Table of maximum atomic spin moments for crystals that contain cobalt

In this exercise we work with 10 crystals that contain cobalt, whose maximum atomic spin moments were computed at the WC level in FLEUR. The crystal structures used here had previously been relaxed with PBE. Unlike the other columns, the mean atomic mass comes from the chemical formula, not from the calculations.

| crystal | mean atomic mass (u) | max. spin moment of an atom (μB) |
|---|---|---|
| CoAg (P4/nmm) | 83.40 | 1.777 |
| CoNiPd2 (P-6m2) | 82.62 | 2.018 |
| CoRhAs (Pnma) | 78.92 | 0.352 |
| Co2Ni9Pt (P4/mmm) | 70.10 | 1.832 |
| CoGe2 (CdI2 type) | 68.06 | 0.000 |
| TiNb2Co9 (Cmmm) | 63.67 | 0.000 |
| Cr2GaCo (Heusler) | 58.16 | 2.128 |
| MnFeCo6 (P4/mmm) | 58.05 | 2.540 |
| MgCo4Ge (P-6m2) | 55.44 | 1.377 |
| FeCoNi2B2 (Fmm2) | 42.30 | 1.982 |

Similar maximum atomic spin moment does not guarantee similar mean atomic mass, as CoNiPd2 (2.018 μB, 82.62 u) and FeCoNi2B2 (1.982 μB, 42.30 u) show. Within this table, maximum atomic spin moment and mean atomic mass show no clear relation.